### Bromine-doped crystals compared by distance to the site's neighbours and change in volume per atom

For 13 bromine-doped crystals, the distance to the site's neighbours and change in volume per atom were calculated with r2SCAN in the unnamed code, and the results are collected below.

```
crystal     crystal structure                                                             defect  mean distance to neighbours (Å)  change in volume (%)
RuO2                 P4_2/mnm                                         Br-doped, cell of 24 atoms                             2.29                   5.7
AlWO4                    C2/m                                         Br-doped, cell of 36 atoms                             2.36                   5.6
C                     diamond                                         Br-doped, cell of 54 atoms                             1.95                   5.2
MnIn2O4                spinel                                         Br-doped, cell of 28 atoms                             2.70                   5.1
In2Si2O7                 C2/m                                         Br-doped, cell of 44 atoms                             2.25                   4.5
CuCSN                     R3m                                         Br-doped, cell of 32 atoms                             1.78                   4.3
Ga2Ag2TeS3                 C2                                         Br-doped, cell of 32 atoms                             2.79                   2.6
CdCu2GeS4              Pmn2_1                                         Br-doped, cell of 32 atoms                             2.66                   2.4
Ag2GeS3                Cmc2_1                                         Br-doped, cell of 48 atoms                             2.53                   1.4
MgZn4Te5                  R3m                                         Br-doped, cell of 30 atoms                             2.79                   0.9
AlAs              zinc blende                                         Br-doped, cell of 54 atoms                             2.75                   0.5
InTe                   I4/mcm  Br-doped, +1% biaxial strain in the (001) plane, cell of 32 atoms                             2.82                   0.1
Pb4TeS3                  Amm2                                         Br-doped, cell of 32 atoms                             3.22                  -0.4
```

The distance to the site's neighbours and the change in volume per atom largely run against each other: a larger distance to the site's neighbours usually comes with a smaller change in volume per atom. One exception is Br-doped AlWO4, which has a larger distance to the site's neighbours than Br-doped CuCSN (2.36 Å against 1.78 Å) but a larger change in volume per atom (5.6 % against 4.3 %). The same departure appears when Br-doped RuO2 is set against Br-doped C, since Br-doped RuO2 has the larger distance to the site's neighbours of the two (2.29 Å versus 1.95 Å) while its change in volume per atom is larger, at 5.7 % as opposed to 5.2 %. Although the distance to the site's neighbours of Br-doped Ga2Ag2TeS3 (2.79 Å) is close to that of Br-doped InTe (2.82 Å), their changes in volume per atom differ clearly: 2.6 % against 0.1 %. The largest distance to the site's neighbours belongs to Br-doped Pb4TeS3 (3.22 Å) and the smallest to Br-doped CuCSN (1.78 Å). The 4 crystals that contain tellurium have a mean distance to the site's neighbours of 2.91 Å, against 2.36 Å for the others.